**Fermi velocity, density and volume per atom of crystals of space group R-3m that contain selenium**

For 15 crystals of space group R-3m that contain selenium, the table gives the Fermi velocity, density and volume per atom as calculated with PBE in VASP 6.6.1.

```
crystal,mean Fermi velocity (×10⁵ m/s),density (g/cm³),volume per atom (Å³)
ZnCdSe2,4.054,6.5,21.470
EuZnSe2,1.334,6.4,24.181
CoPtSe2,2.821,9.3,18.354
Ag2PSe,6.747,7.0,19.350
Ag2SeS,6.590,6.9,19.649
HgAsSe2,6.988,7.6,23.812
Eu2SeS,1.423,6.5,26.548
Eu2SeO,1.330,7.7,21.620
CoPdSe2,2.448,7.2,18.595
AgSnSe2,8.713,6.8,23.588
LiErSe2,0.901,6.0,23.081
Ag2TeSe,7.338,7.6,22.936
HgPbSe2,4.483,8.7,27.109
In2SeN,9.304,7.1,18.744
ZnHgSe2,4.661,8.0,21.906
```

At 9.3 g/cm³, the density of CoPtSe2 is the highest in the table. At 6.0 g/cm³, that of LiErSe2 is the lowest. Across these crystals, volume per atom and density do not follow each other in any clear way.

Density is the mean atomic mass divided by the volume per atom. With mass in u and volume in Å³, multiplying by 1.6605 gives g/cm³. The volume per atom of CoPtSe2 and of CoPdSe2 is almost equal, 18.354 Å³ and 18.595 Å³, yet the density differs clearly, 9.3 g/cm³ against 7.2 g/cm³.